The table contains 13 crystals of three elements together with their density and density of states near the Fermi level, which were calculated with r2SCAN in VASP.

| crystal | structure | density (g/cm³) | DOS within 0.2 eV of the Fermi level (states/eV per atom) |
|---|---|---|---|
| HfVIr6 | Fm-3m | 19.644 | 0.5 |
| Pt4GeSn | P-6m2 | 16.485 | 0.5 |
| TaW2N3 | I4/mmm | 15.193 | 0.5 |
| HfTaMo2 | P4/mmm | 13.166 | 1.2 |
| Ta5Al2C3 | R-3m | 12.084 | 0.2 |
| Ta3Nb2C5 | I4/mmm | 11.620 | 0.3 |
| HfWSi2 | Pmc2_1 | 11.269 | 0.6 |
| TiNb2Ru3 | P4/mmm | 9.704 | 0.9 |
| Cu3Ag3Sn2 | R3m | 9.435 | 0.2 |
| ZrNbNi2 | Pm | 8.094 | 1.0 |
| LaPd2P2 | I4/mmm | 7.793 | 0.3 |
| TiMoN | I4_1md | 7.275 | 0.7 |
| ZnCuO2 | I-42d | 5.745 | 0.5 |

No clear relation between density and density of states near the Fermi level could be seen in this table. Averaged over the 3 crystals that contain hafnium, the density was 14.693 g/cm³. For the other crystals it was 10.343 g/cm³. The density ranged from 5.745 g/cm³ for ZnCuO2 to 19.644 g/cm³ for HfVIr6.